Below are maximum atomic spin moments for 6 crystals of space group R-3m that contain platinum. The values come from LDA (VWN) calculations run in FLEUR. Structures come from an earlier relaxation with PBEsol. Mean atomic masses come from the formulas, not from the calculations.

```
crystal	mean atomic mass (u)	max. spin moment of an atom (μB)
K4NiPt	68.4	0.132
Co3PtGeS2	72.7	0.530
Co3PtSnS2	79.2	0.706
CoNi6Pt	75.8	1.839
FePt	125.5	2.832
MnPt	125.0	3.417
```

Sorting by maximum atomic spin moment brings out a trend. A larger maximum atomic spin moment generally means a higher mean atomic mass. The tendency does not always hold. For CoNi6Pt, the maximum atomic spin moment is larger than for Co3PtSnS2 (1.839 μB against 0.706 μB), and still its mean atomic mass is lower (75.8 u against 79.2 u). Averaged over the 3 crystals that contain cobalt, the maximum atomic spin moment comes to 1.025 μB. Over the others it comes to 2.127 μB. The maximum atomic spin moment ranges from 0.132 μB for K4NiPt to 3.417 μB for MnPt.